Below are the layer spacing, minimum direct gap and mean nearest-neighbour distance of 7 sheets that contain tellurium. All values come from PBE+D3(BJ) calculations run in VASP 6.6.1.

| crystal | form | layer spacing (Å) | minimum direct gap (eV) | mean nearest-neighbour distance (Å) |
|---|---|---|---|---|
| WTeS | turned 180°, S over a hollow | 6.582 | 0.55 | 2.52 |
| Mo3Te2Se3S | 2 layers | 6.622 | 1.27 | 2.53 |
| InTe | parallel, Te over a hollow | 8.713 | 1.04 | 2.83 |
| InBiTe2Se | turned 180°, Te over Se | 9.906 | 0.57 | 2.96 |
| BiSbTe2Se | parallel, Te over Bi | 10.225 | 0.52 | 2.98 |
| BiSbTe3 | turned 180°, Te over Bi | 10.292 | 0.57 | 3.05 |
| Bi5SbTe9 | 2 layers | 10.146 | 0.55 | 3.07 |

Where the layer spacing is larger, the mean nearest-neighbour distance is mostly larger too. Compare BiSbTe2Se and Bi5SbTe9: the layer spacing is 10.225 Å for BiSbTe2Se and 10.146 Å for Bi5SbTe9, while the mean nearest-neighbour distance is 2.98 Å and 3.07 Å. So the crystal with the larger layer spacing here has the smaller mean nearest-neighbour distance.

Of all entries, BiSbTe3 has the largest layer spacing (10.292 Å) and WTeS the smallest (6.582 Å). The mean layer spacing is 10.142 Å for the 4 crystals that contain bismuth and 7.306 Å for the others.